### Computed ionisation energy, band gap and electron affinity for a set of sheets that contain indium

For 7 sheets that contain indium, the ionisation energy, band gap and electron affinity were calculated with HSE06@PBE. The program used was GPAW. The table below shows the results. The crystal structures were relaxed beforehand with a different method, PBE+D3(BJ).

| crystal | form | ionisation energy (eV) | band gap (eV) | electron affinity (eV) |
|---|---|---|---|---|
| In2S3 | 2 layers | 7.36 | 1.587 | 5.773 |
| InS | turned 180°, S over a hollow | 6.52 | 2.045 | 4.479 |
| InAgI4 | 2 layers | 6.27 | 1.443 | 4.824 |
| InSe | turned 180°, Se over a hollow | 5.95 | 1.554 | 4.397 |
| In2Sb2Te3Se3 | 2 layers | 5.50 | 0.727 | 4.775 |
| InTe | turned 180°, Te over In | 5.31 | 1.467 | 3.846 |
| In2Te5 | 2 layers | 5.28 | 1.407 | 3.869 |

- The band gap is largest for InS, at 2.045 eV, and smallest for In2Sb2Te3Se3, at 0.727 eV.
- The band gap and the ionisation energy tend to rise together: a larger band gap usually goes with a higher ionisation energy.
- InS and In2S3 do not follow this tendency. InS has the larger band gap (2.045 eV against 1.587 eV), but its ionisation energy is lower (6.52 eV against 7.36 eV).